## Calculated Young's modulus, mean nearest-neighbour distance, Debye temperature and longitudinal speed of sound of crystals of three elements

Listed below are 9 crystals of three elements together with their Young's modulus, mean nearest-neighbour distance, Debye temperature and longitudinal speed of sound, as calculated with MACE-MPA-0 using MACE.

```
crystal   structure  Young's modulus (GPa)  mean nearest-neighbour distance (Å)  elastic Debye temperature (K)  longitudinal speed of sound (km/s)
ZnCoTe2      P4/mmm                     74                               2.7598                            234                               3.617
Nb4WSi       P4/mcc                    146                               2.6441                            311                               5.139
AlCu5Hg2     I4/mmm                     70                               2.6029                            212                               3.597
LaCo4Ni        Cmmm                    122                               2.4996                            321                               4.766
CoNi6Pd      P4/mmm                    247                               2.4928                            471                               5.995
Si8Ge3C5      I-4m2                    141                               2.0132                            522                               7.378
Ge3Sn3N8       Imm2                    247                               2.0108                            545                               6.799
VSiO4        I4_1md                    329                               1.7989                            865                               9.840
AlNO4        P3_221                    112                               1.4489                            600                               7.081
```

The table shows a tendency for the Debye temperature to be higher in crystals whose longitudinal speed of sound is higher. The comparison of Nb4WSi with LaCo4Ni departs from the trend: the longitudinal speed of sound is 5.139 km/s for Nb4WSi and 4.766 km/s for LaCo4Ni, but the Debye temperature is 311 K and 321 K, so Nb4WSi has the lower value. A mean longitudinal speed of sound of 7.452 km/s is found for the 3 crystals that contain silicon, compared with 5.309 km/s for the rest.